## Comparing crystals that contain iron by formation energy and degree of spin polarisation near the Fermi level

The following table holds results for 11 crystals that contain iron, namely their formation energy and degree of spin polarisation near the Fermi level. These were computed with PBE in GPAW. The mean atomic mass is taken from the formula of each crystal and does not come from the calculations.

```
crystal             mean atomic mass (u)  formation energy (eV/atom)  degree of spin polarisation (%)
Zn2FeRu3Pb2 (I4mm)                 113.0                      0.3667                            47.99
GaFe2Cu2Ag3 (Pmmm)                  79.0                      0.2390                            68.48
FeCu2Sn (Amm2)                      75.4                      0.0945                            33.02
ZnFeCoSi (F-43m)                    52.1                      0.0300                            71.13
ZnCrAlFe (P4mm)                     50.1                      0.0278                            45.77
Fe2Co3Ni (Cm)                       57.9                      0.0196                            68.05
InFeAgPd (F-43m)                    96.2                      0.0132                            45.55
FeCoNi (I4mm)                       57.8                     -0.0047                            72.58
Fe3Co2 (C2/m)                       57.1                     -0.0388                            57.71
Zn2FeRu3Ge2 (I4mm)                  79.4                     -0.0611                            58.35
Fe3Pt2 (Immm)                      111.5                     -0.1485                            61.77
```

Looking at the degree of spin polarisation near the Fermi level column, FeCoNi comes out on top with 72.58 % and FeCu2Sn at the bottom with 33.02 %. For these crystals, the mean atomic mass does not follow the degree of spin polarisation near the Fermi level in any clear way. Although ZnCrAlFe and InFeAgPd are close in degree of spin polarisation near the Fermi level (45.77 % and 45.55 %), their mean atomic mass is clearly not the same, at 50.1 u for ZnCrAlFe and 96.2 u for InFeAgPd.